# Volume per atom and band gap in crystals that contain lithium

For this comparison I took 9 crystals that contain lithium and calculated their volume per atom and band gap with HSE06, using VASP. The mean atomic mass in the table follows from the formula alone, not from any calculation.

```
crystal     structure  volume per atom (Å³)  mean atomic mass (u)  band gap (eV)
Li2HfF6         P-31m                 11.00                 34.04          9.964
Li3BiO4         I-42m                 11.94                 36.72          3.122
Li2LaAlO4        C2/m                 12.69                 30.47          4.241
Li4IN            R-3m                 15.39                 28.11          2.670
NaLi2Sb       Heusler                 19.63                 39.66          1.219
LiInSe2          R-3m                 21.48                 69.93          1.668
Li2Mg2BiAs      P-4m2                 22.45                 57.73          1.104
Li2GeTe3         Imm2                 30.14                 78.22          0.633
KLiMgTe2        I-4m2                 31.11                 65.11          3.003
```

- I see a general tendency for the mean atomic mass to be higher when the volume per atom is larger. It is a tendency, not a law.
- Li4IN and Li2HfF6 break the pattern. With 15.39 Å³, Li4IN has the larger volume per atom (against 11.00 Å³ for Li2HfF6), while its mean atomic mass of 28.11 u is lower than the 34.04 u of Li2HfF6.
- The largest volume per atom in the table belongs to KLiMgTe2, at 31.11 Å³, and the smallest to Li2HfF6, at 11.00 Å³.